For 11 crystals that contain oxygen, the band gaps were computed with Quantum ESPRESSO using HSE06. The values are collected in the table below. For the structures themselves, a prior relaxation with PBE was used. Strictly speaking, the mean atomic mass is not an outcome of the calculations but a consequence of the composition given by the formula.

| crystal | structure | band gap (eV) | mean atomic mass (u) |
|---|---|---|---|
| BaSrZr2O6 | Pmn2_1 | 4.92 | 50.34 |
| MgZnO2 | P-4m2 | 3.41 | 30.42 |
| ZnBeO2 | P3m1 | 3.79 | 26.60 |
| CaTiO3 | Amm2 | 3.87 | 27.19 |
| Lu2O3 | P-3m1 | 5.63 | 79.59 |
| La2O3 | P6/mmm | 2.83 | 65.16 |
| LaScAl2O6 | R32 | 5.47 | 33.38 |
| Sr2ScTaO6 | Pmm2 | 2.81 | 49.71 |
| ScAlO3 | R32 | 6.25 | 23.99 |
| LaScO3 | P3m1 | 5.03 | 46.37 |
| BaO | P4/nmm | 4.16 | 76.66 |

No crystal in the table exceeds ScAlO3 in band gap (6.25 eV), and none falls below Sr2ScTaO6 (2.81 eV). The band gap gives little indication of the mean atomic mass here.